Calculations with PBEsol in CP2K 2026.2 provide the band gaps of the 6 crystals of space group I4_1md shown in the table below. The structures used here are those obtained from a previous relaxation with PBE. The column of mean atomic mass is obtained from the formula of each crystal rather than from the calculations.

```
crystal  mean atomic mass (u)  band gap (eV)
HfTiO4                   48.4          2.319
HfSnO4                   60.2          1.964
HfGeO4                   52.5          1.696
NbN                      53.5          0.214
HfNbO4                   55.9          0.000
HfVO4                    48.9          0.000
```

In these data, knowledge of the mean atomic mass gives little indication of the band gap. As a rule, PBEsol gives band gaps that are smaller than measured.